**Table of electron affinity, band gap and ionisation energy: sheets that contain selenium**

Calculated with LDA in GPAW, the electron affinity, band gap and ionisation energy of 7 sheets that contain selenium are collected in the table below. Structures come from a prior relaxation with rVV10.

| crystal | form | electron affinity (eV) | band gap (eV) | ionisation energy (eV) |
|---|---|---|---|---|
| Al2Ge2Se5 | single layer | 5.42 | 0.182 | 5.6 |
| Cr2SiGeSe6 | single layer | 5.10 | 0.779 | 5.9 |
| Bi4Se3S3 | single layer | 4.67 | 0.957 | 5.6 |
| GeSe | 4 layers | 4.06 | 0.908 | 5.0 |
| Ge2SeS | 4 layers | 3.90 | 1.118 | 5.0 |
| HfIn2Se3 | single layer | 3.90 | 0.431 | 4.3 |
| WTeSe | 2 layers | 3.45 | 0.818 | 4.3 |

The electron affinity ranges from 3.45 eV for WTeSe to 5.42 eV for Al2Ge2Se5. Where the electron affinity is larger, the ionisation energy is usually higher too.

Compare Al2Ge2Se5 with Cr2SiGeSe6: the electron affinity is 5.42 eV against 5.10 eV, while the ionisation energy is 5.6 eV against 5.9 eV, so Al2Ge2Se5 has the lower ionisation energy despite the larger electron affinity. The 4 crystals that contain germanium have a mean electron affinity of 4.62 eV, the others one of 4.01 eV.